### Crystals of space group I4mm that contain sulfur: minimum optical phonon frequency, maximum zone-centre phonon frequency without LO shift, lattice parameter a and formation energy

This table holds calculated minimum optical phonon frequency, maximum zone-centre phonon frequency without LO shift, lattice parameter a and formation energy for 6 crystals of space group I4mm that contain sulfur. The method was PBEsol, and the program VASP.

```
crystal     min. optical phonon at Γ (cm⁻¹)  max. phonon at Γ, no LO shift (cm⁻¹)   a (Å)  formation energy (eV/atom)
SnPb2Se2S                             27.61                                155.71  4.2323                     −0.5051
Pb3TeSeS                             −44.83                                180.97  4.3632                     −0.4456
Pb5Te2SeS2                           −49.04                                214.29  4.3640                     −0.4224
Cd2SnSe2S                             21.17                                216.15  4.0366                     −0.4577
Mg2SnSe2S                            −32.97                                261.87  3.9838                     −0.9531
ScBiSO2                               53.22                                531.26  3.6708                     −1.9849
```

As a tendency, the crystals whose minimum optical phonon frequency is higher show a lower formation energy. Against the tendency, SnPb2Se2S shows a higher minimum optical phonon frequency than Mg2SnSe2S (27.61 cm⁻¹ against −32.97 cm⁻¹) together with a higher formation energy (−0.5051 eV/atom against −0.9531 eV/atom).

The mean minimum optical phonon frequency is −22.09 cm⁻¹ among the 3 crystals that contain lead and 13.81 cm⁻¹ among the remainder. The highest minimum optical phonon frequency in the table is that of ScBiSO2, at 53.22 cm⁻¹, and the lowest is that of Pb5Te2SeS2, at −49.04 cm⁻¹. The phonon frequencies are listed below. Where a value is negative, the frequency is imaginary, which means the structure is not stable in this form.